The maximum lasting d-shell moment and maximum instantaneous d-shell moment given here for 14 crystals of three elements came from PBEsol+DMFT calculations run in w2dynamics 1.1.5 on the bands of Quantum ESPRESSO 7.5. The crystal structures had been relaxed with r2SCAN before these calculations. The calculations assume a paramagnet at 600 K. Unlike the other columns, the mean atomic mass came directly from the formula of each crystal.

| crystal | structure | max. lasting moment of a d shell (μB) | max. instantaneous moment of a d shell (μB) | mean atomic mass (u) |
|---|---|---|---|---|
| Ta3MoC4 | Pm-3m | 0.176 | 1.74 | 85.9 |
| Hf3VN4 | Pm-3m | 2.444 | 2.70 | 80.3 |
| Fe2CoSn | F-43m | 2.562 | 2.76 | 72.3 |
| Mn3CdGe2 | P6/mmm | 2.865 | 3.15 | 70.4 |
| Ir3RuO8 | Immm | 0.296 | 1.43 | 67.1 |
| MnNi6Sn | Fm-3m | 3.688 | 3.82 | 65.7 |
| MnBiO3 | R3m | 3.873 | 4.00 | 62.4 |
| VMoC | P2/m | 0.108 | 1.78 | 53.0 |
| YNbN2 | P6_3/mmc | 0.025 | 1.58 | 52.5 |
| TiSiGe | F222 | 0.064 | 1.64 | 49.5 |
| NiCuO2 | I4_122 | 1.800 | 1.85 | 38.6 |
| ZrVO4 | Pc | 0.982 | 1.54 | 34.4 |
| Ca2CuO3 | Immm | 0.750 | 0.91 | 31.9 |
| Ca2Cr2O5 | P4/mmm | 2.830 | 2.99 | 29.3 |

At the two ends of the range of maximum lasting d-shell moment stood MnBiO3 with 3.873 μB and YNbN2 with 0.025 μB. A larger maximum instantaneous d-shell moment tended to go with a larger maximum lasting d-shell moment in this table. An example that did not follow was VMoC against ZrVO4. The maximum instantaneous d-shell moment was 1.78 μB for VMoC and 1.54 μB for ZrVO4, yet the maximum lasting d-shell moment of VMoC (0.108 μB) was smaller than that of ZrVO4 (0.982 μB). The 3 crystals that contain manganese averaged 3.475 μB in maximum lasting d-shell moment, while all other crystals averaged 1.094 μB.